**Calculated electron affinity and band gap of sheets that contain sulfur**

We list below the electron affinity and band gap of 12 sheets that contain sulfur. None of these numbers is measured: all come from HSE06@PBE calculations run in GPAW 26.7.0. We did not relax the structures with the same method: that step had already been done with PBE+D3(BJ).

```
crystal                          form  electron affinity (eV)  band gap (eV)
NbS2Cl2                  single layer                   3.445            2.5
WS2      turned 180°, S over a hollow                   3.514            2.0
GaS             turned 180°, S over S                   3.567            3.0
Pd3P2S8                  single layer                   4.380            3.0
HfS3                         2 layers                   4.439            2.0
Hf3SeS5                      2 layers                   4.796            1.7
HfS2                         4 layers                   4.856            2.0
SnS2                     single layer                   4.938            2.4
HfPtS4                       3 layers                   4.949            1.5
Bi2S3     parallel, S over a deeper S                   5.124            1.3
ZrSn3S8                  single layer                   5.452            1.8
In2S3                    single layer                   5.629            1.8
```

As a rule of thumb, a larger band gap goes with a smaller electron affinity in this table, with some exceptions. In2S3 and HfPtS4 go against this. Although In2S3 has the larger band gap of the two (1.8 eV and 1.5 eV), its electron affinity of 5.629 eV is larger than the 4.949 eV of HfPtS4. A further exception is found for Pd3P2S8 and WS2. The band gap of Pd3P2S8 is larger (3.0 eV against 2.0 eV), but its electron affinity of 4.380 eV is larger than the 3.514 eV of WS2.